For this table I ran LAMMPS 22 Jul 2025 with Stillinger-Weber on 7 crystals of space group P6_3mc that contain sulfur and took their elastic constant C33 and transverse speed of sound from the output. I added the mean atomic mass for comparison, but it comes straight from the formula rather than from the calculations.

| crystal | C33 (GPa) | mean atomic mass (u) | transverse speed of sound (km/s) |
|---|---|---|---|
| CdS | 123.2 | 72.2 | 2.94 |
| ZnS | 111.4 | 48.7 | 2.33 |
| CdHgS2 | 115.4 | 94.3 | 2.27 |
| ZnHgS2 | 130.2 | 82.5 | 2.14 |
| HgS | 107.8 | 116.3 | 1.78 |
| ZnHg3S4 | 98.8 | 99.4 | 1.77 |
| Hg2SeS | 93.5 | 128.1 | 1.63 |

As far as I can see, mean atomic mass tends to drop as transverse speed of sound rises in this set. One case that goes against this is CdS and ZnS: CdS has the higher transverse speed of sound of the two (2.94 km/s against 2.33 km/s), yet its mean atomic mass of 72.2 u is higher than the 48.7 u of ZnS. When only one element is replaced by the next one down its group, the transverse speed of sound goes up and down: ZnS 2.33 km/s, CdS 2.94 km/s, HgS 1.78 km/s.